Comparison of crystals with the half-Heusler structure by calculated mean nearest-neighbour distance and density

Calculations with MACE-MPA-0+D3(BJ) in MACE were carried out for 18 crystals with the half-Heusler structure. The resulting mean nearest-neighbour distance and density are summarized in the table. It should be kept in mind that the mean atomic mass follows from the formula and is not a calculated result.

```
crystal	mean atomic mass (u)	mean nearest-neighbour distance (Å)	density (g/cm³)
NbFeSb	90.2	2.5354	8.95
LuNiBi	147.5	2.7395	11.61
ZrNiGe	74.2	2.5290	7.42
TiNiSi	44.9	2.3834	5.36
YPtBi	164.3	2.8815	11.11
LaPtSb	151.9	2.9202	9.87
BaIBr	114.7	3.4542	4.50
YNiBi	118.9	2.7849	8.90
ZrNiSn	89.5	2.6355	7.91
HfNiGe	103.3	2.5130	10.53
LiInSi	49.9	2.6678	4.26
ZrPtSn	135.0	2.7483	10.52
LaPtBi	181.0	2.9710	11.17
TaFeSb	119.5	2.5376	11.83
TiCoSb	76.2	2.5209	7.69
LiGaSi	34.9	2.5031	3.60
TiCoAs	60.6	2.4232	6.89
VFeSb	76.2	2.4808	8.07
```

A broad positive relation between mean atomic mass and density is seen: the crystals with a higher mean atomic mass mostly show a higher density. Counter to the trend, BaIBr shows a density of 4.50 g/cm³, which is lower than the 8.07 g/cm³ found for VFeSb, even though BaIBr has the higher mean atomic mass (114.7 u against 76.2 u). For BaIBr, a higher mean atomic mass is found than for VFeSb, yet its density is lower. Its atoms take up more room, at 42.3 Å³ against 15.7 Å³, and this accounts for the difference. When the table is divided into the 3 crystals that contain silicon and the others, mean densities of 4.41 g/cm³ and 9.13 g/cm³ are found, respectively. In the sequence VFeSb 8.07 g/cm³, NbFeSb 8.95 g/cm³, TaFeSb 11.83 g/cm³, only one element changes, moving down its group, and the density increases throughout. The highest density in the table is found for TaFeSb (11.83 g/cm³), and the lowest density for LiGaSi (3.60 g/cm³).